### Computed minimum direct gaps of crystals that contain oxygen

The table gives minimum direct gaps of 14 crystals that contain oxygen. These are calculated values, obtained with LDA in CP2K. All geometries come from a prior relaxation with r2SCAN. Mean atomic mass comes from the chemical formula, not from the calculations.

```
crystal,structure,minimum direct gap (eV),mean atomic mass (u)
LaMnBiO,P4/nmm,0.628,104.71
ZrSnPb2O6,P4mm,2.270,72.03
In2O3,Pbcn,0.808,55.53
ZnCdSn2O6,R3,0.807,51.12
ScAlCd4O7,P6_3/mmc,0.461,48.74
ZrSO,P4/nmm,0.772,46.43
CaCdO2,P4/nmm,1.519,46.12
ZrMnO3,R3c,1.998,38.83
Mg2SnO4,Pbam,2.800,33.05
CaCo2O4,Pmmn,0.790,31.71
K3SeO4F,I4/mcm,4.091,31.03
YScAl2O6,P-3m1,4.208,28.38
CaTiO3,Pnma,2.311,27.19
MgTiO3,R-3,3.561,24.03
```

The minimum direct gap of YScAl2O6 is the largest in the set (4.208 eV). The minimum direct gap of ScAlCd4O7 is the smallest (0.461 eV). In most cases, a larger minimum direct gap goes with a lower mean atomic mass. ZrSnPb2O6 and CaCo2O4 do not fit. With 2.270 eV against 0.790 eV, ZrSnPb2O6 has the larger minimum direct gap. Its mean atomic mass, 72.03 u, is nonetheless higher than that of CaCo2O4, 31.71 u. With 2.270 eV and 2.311 eV, ZrSnPb2O6 and CaTiO3 match in minimum direct gap. In mean atomic mass they differ, at 72.03 u and 27.19 u. For crystals that contain cadmium (3 of them), the average minimum direct gap is 0.929 eV. For the others it is 2.203 eV.